For 14 crystals that contain silver, the elastic constant C44, maximum zone-centre phonon frequency without LO shift, volume per atom and elastic constant C11 were calculated with PET-MAD-S 1.6, using UPET. The results are given in the following table.

| crystal | C44 (GPa) | max. phonon at Γ, no LO shift (cm⁻¹) | volume per atom (Å³) | C11 (GPa) |
|---|---|---|---|---|
| Al5AgWMo (P4/mmm) | 98.52 | 361.94 | 15.314 | 230 |
| TiInAgPd (F-43m) | 78.09 | 223.45 | 17.078 | 116 |
| TiAlAgPd (F-43m) | 61.93 | 279.87 | 15.699 | 132 |
| ZnAg (CsCl type) | 61.00 | 152.69 | 15.566 | 91 |
| TiGaAgPd (F-43m) | 59.38 | 224.89 | 15.579 | 128 |
| InCuAgPd (F-43m) | 53.47 | 171.26 | 15.975 | 111 |
| LiCdAg2 (P4/mmm) | 42.97 | 337.60 | 17.126 | 66 |
| BaAlAgH6 (F-43m) | 21.29 | 1469.37 | 13.040 | 42 |
| K2Ag2TeSe (P4mm) | 11.85 | 138.99 | 28.244 | 54 |
| K2AgI3 (P-3m1) | 10.34 | 146.19 | 38.017 | 21 |
| Ag2HgGe (F-43m) | 7.90 | 97.90 | 19.348 | 56 |
| Li2AgSbO4 (P-6m2) | 5.97 | 630.77 | 13.156 | 19 |
| AgAuPdSn2 (P3m1) | 4.35 | 164.29 | 20.782 | 92 |
| CdAg4Sb2 (R-3m) | 2.73 | 136.86 | 21.772 | 82 |

- As a tendency, the crystals whose elastic constant C11 is higher also show a higher elastic constant C44.
- AgAuPdSn2 and BaAlAgH6 do not follow the tendency. The elastic constant C11 is 92 GPa for AgAuPdSn2 and 42 GPa for BaAlAgH6, so higher for AgAuPdSn2, while the elastic constant C44 of AgAuPdSn2 (4.35 GPa) is lower than that of BaAlAgH6 (21.29 GPa).
- A further exception concerns CdAg4Sb2 and K2AgI3. CdAg4Sb2 has the higher elastic constant C11 of the two (82 GPa against 21 GPa), yet its elastic constant C44 is lower than that of K2AgI3 (2.73 GPa against 10.34 GPa).
- The elastic constant C11 of ZnAg is 91 GPa and that of AgAuPdSn2 is 92 GPa, almost equal. Their elastic constant C44, however, differs clearly: 61.00 GPa against 4.35 GPa.